Results on mean nearest-neighbour distance, minimum optical phonon frequency and maximum zone-centre phonon frequency without LO shift for crystals of space group I4/mcm

The table below lists the mean nearest-neighbour distance, minimum optical phonon frequency and maximum zone-centre phonon frequency without LO shift of 7 crystals of space group I4/mcm, as calculated with SevenNet-0 in SevenNet 0.13.0.

```
crystal  mean nearest-neighbour distance (Å)  min. optical phonon at Γ (cm⁻¹)  max. phonon at Γ, no LO shift (cm⁻¹)
Cd2Pd                                 2.8116                               52                                185.48
LaAlO3                                2.0423                              -55                                730.07
YAlO3                                 1.9831                             -159                                766.44
ZnSnO3                                2.0885                             -286                                867.63
MgHfO3                                2.1117                             -281                                901.63
ScAlO3                                1.9312                             -274                                903.97
AlGaO3                                1.9077                             -312                               1188.41
```

Among all entries, the mean nearest-neighbour distance is largest for Cd2Pd, with 2.8116 Å, and smallest for AlGaO3, with 1.9077 Å. A higher maximum zone-centre phonon frequency without LO shift is, for the most part, accompanied by a smaller mean nearest-neighbour distance. This does not hold for MgHfO3 and LaAlO3. The maximum zone-centre phonon frequency without LO shift is 901.63 cm⁻¹ for MgHfO3 and 730.07 cm⁻¹ for LaAlO3, while the mean nearest-neighbour distance is 2.1117 Å and 2.0423 Å, so the mean nearest-neighbour distance of MgHfO3 is larger. Along ScAlO3 1.9312 Å, YAlO3 1.9831 Å, LaAlO3 2.0423 Å, where a single element descends its group, each step brings an increase in the mean nearest-neighbour distance.

In the phonon table, negative frequencies denote imaginary modes, which indicate that the structure is not stable in this form.